Computed minimum direct gaps for crystals that contain hafnium

The table reports minimum direct gaps for 8 crystals that contain hafnium. These values were not measured but calculated, with revPBE in GPAW. The crystal structures had previously been relaxed with PBE+D3(BJ). Unlike the other quantities, the mean atomic mass was not calculated but derived from the formula.

| crystal | structure | minimum direct gap (eV) | mean atomic mass (u) |
|---|---|---|---|
| HfPtSe2S2 | P2/m | 0.4 | 99.27 |
| Hf2TiSnS8 | P2/m | 0.6 | 65.00 |
| Hf2PtSnS8 | P2/m | 0.7 | 77.27 |
| ZrHf3S8 | P-3m1 | 1.0 | 73.60 |
| HfSnSe3S | P3m1 | 1.0 | 94.36 |
| HfTiN2Cl2 | P2_1/m | 1.0 | 54.21 |
| HfSn2Se3S3 | P3m1 | 1.2 | 83.22 |
| HfS2 | CdI2 type | 1.8 | 80.87 |

Within this set, the minimum direct gap cannot be inferred from the mean atomic mass, as no clear trend connects the two. Values of the minimum direct gap range from 0.4 eV for HfPtSe2S2 to 1.8 eV for HfS2.